Crystals of space group Pm-3m that contain fluorine: lattice parameter a, entropy at 298 K and longitudinal speed of sound

The table lists lattice parameter a, entropy at 298 K and longitudinal speed of sound for 17 crystals of space group Pm-3m that contain fluorine, calculated with PET-OMAD-S in UPET 0.3.1.

| crystal | a (Å) | entropy at 298 K (J/(K·mol of atoms)) | longitudinal speed of sound (km/s) |
|---|---|---|---|
| Na4HF3 | 4.6725 | 24.31 | 5.66 |
| KNa3F4 | 4.8808 | 31.42 | 5.39 |
| K4HF3 | 5.3559 | 32.17 | 4.50 |
| CaCd3F8 | 5.3991 | 27.15 | 5.07 |
| RbK3F4 | 5.4003 | 36.34 | 4.29 |
| Ca3CdF8 | 5.4132 | 24.59 | 5.96 |
| SrCa3F8 | 5.5063 | 24.35 | 6.21 |
| CsK3F4 | 5.5345 | 40.27 | 3.84 |
| Rb3KF4 | 5.5514 | 39.58 | 3.72 |
| Sr3CaF8 | 5.6751 | 26.64 | 5.46 |
| CsRb3F4 | 5.7127 | 42.73 | 3.29 |
| CdPb3F8 | 5.7665 | 35.28 | 3.79 |
| BaSr3F8 | 5.8610 | 29.09 | 4.87 |
| Cs3RbF4 | 5.8771 | 46.00 | 2.95 |
| BaPb3F8 | 5.9663 | 37.53 | 3.77 |
| Ba3SrF8 | 6.0593 | 31.74 | 4.32 |
| Ba3PbF8 | 6.0978 | 34.65 | 3.85 |

Entropy at 298 K ranges from 24.31 J/(K·mol of atoms) for Na4HF3 to 46.00 J/(K·mol of atoms) for Cs3RbF4. The table shows longitudinal speed of sound falling as entropy at 298 K rises. Crystals with a higher entropy at 298 K mostly have a lower longitudinal speed of sound. CsK3F4 and BaPb3F8 break the pattern. Entropy at 298 K: 40.27 J/(K·mol of atoms) for CsK3F4, 37.53 J/(K·mol of atoms) for BaPb3F8. Longitudinal speed of sound: 3.84 km/s for CsK3F4, 3.77 km/s for BaPb3F8, so the longitudinal speed of sound of CsK3F4 is higher. For the 3 crystals that contain caesium, the mean entropy at 298 K comes to 43.00 J/(K·mol of atoms). The other crystals give 31.06 J/(K·mol of atoms).